### Crystals of three elements: density of states near the Fermi level and maximum atomic spin moment

Calculations with PBEsol in VASP 6.6.1 provide the density of states near the Fermi level and maximum atomic spin moment of 7 crystals of three elements, which are given in the table below. The mean atomic mass is not a result of the calculations. It follows directly from the chemical formula.

```
crystal            DOS within 0.2 eV of the Fermi level (states/eV per atom)  mean atomic mass (u)  max. spin moment of an atom (μB)
CuSnO3 (C2/m)                                                          0.320                  46.1                               0.6
MnGaPt (P6_3/mmc)                                                      0.580                 106.6                               3.3
Mn3GaCo4 (P4/mmm)                                                      0.628                  58.8                               2.8
HfMnB (P-62m)                                                          0.636                  81.4                               1.6
ZnCuO2 (I-42d)                                                         0.690                  40.2                               0.5
Al2CoNi3 (P4mm)                                                        1.027                  48.2                               0.5
AlCo4Si (P-6m2)                                                        1.288                  48.5                               0.0
```

In general, a higher density of states near the Fermi level goes together with a smaller maximum atomic spin moment. An exception is Mn3GaCo4. Its density of states near the Fermi level of 0.628 states/eV per atom exceeds the 0.320 states/eV per atom of CuSnO3, but its maximum atomic spin moment, 2.8 μB, is larger than that of CuSnO3, 0.6 μB. The 3 crystals that contain cobalt have a mean density of states near the Fermi level of 0.981 states/eV per atom, while the others have one of 0.556 states/eV per atom.